Calculated Young's modulus, lattice parameter c and elastic constant C12 for crystals of space group I-42m that contain oxygen

This table collects calculated Young's modulus, lattice parameter c and elastic constant C12 for 6 crystals of space group I-42m that contain oxygen, obtained with r2SCAN+rVV10 in the unnamed plane-wave code.

| crystal | Young's modulus (GPa) | c (Å) | C12 (GPa) |
|---|---|---|---|
| Be3CoO4 | 273.8 | 7.82 | 156 |
| ZnBe3O4 | 289.9 | 7.82 | 153 |
| Be3HgO4 | 211.3 | 7.91 | 148 |
| Be3CdO4 | 217.6 | 7.78 | 142 |
| MgBe3O4 | 270.4 | 7.78 | 141 |
| CaBe3O4 | 170.9 | 7.03 | 127 |

As a tendency, the elastic constant C12 increases with the lattice parameter c, so crystals with a larger lattice parameter c mostly show a higher elastic constant C12. Compared with Be3CoO4, Be3HgO4 has a larger lattice parameter c (7.91 Å against 7.82 Å) but a lower elastic constant C12 (148 GPa against 156 GPa), which runs against the trend.